Calculated volume per atom, net spin moment per atom and formation energy for a set of crystals that contain copper

For 10 crystals that contain copper, the volume per atom, net spin moment per atom and formation energy listed in the table are results of calculations carried out with VASP at the PBE+U level.

| crystal | structure | volume per atom (Å³) | net moment per atom (μB) | formation energy (eV/atom) |
|---|---|---|---|---|
| Ba2VCu2O5 | Cmmm | 15.85 | 0.16 | -1.99 |
| MnCrCuF6 | P-31c | 12.80 | 0.89 | -2.56 |
| RbNiCuF6 | C2/c | 15.05 | 0.00 | -2.28 |
| NiCu5O4 | Pmn2_1 | 12.22 | 0.30 | -0.59 |
| FeCuSiO4 | Pnma | 11.35 | 0.43 | -2.05 |
| EuCuC4 | I4/mmm | 13.81 | 1.15 | 0.74 |
| NiCu2O2F | P-3m1 | 10.29 | 0.17 | -0.99 |
| NiCu3O4 | Pmn2_1 | 11.62 | 0.13 | -0.75 |
| NbMn3Cu2O8 | P6_3mc | 11.50 | 0.86 | -1.93 |
| Mn3CuO2F6 | P2_1/c | 12.12 | 1.14 | -2.35 |

The formation energy spans the range from -2.56 eV/atom for MnCrCuF6 to 0.74 eV/atom for EuCuC4. No consistent connection between the formation energy and the volume per atom emerges from these data. Averaged over the 3 crystals that contain manganese, the formation energy is -2.28 eV/atom, while the other crystals average -1.13 eV/atom.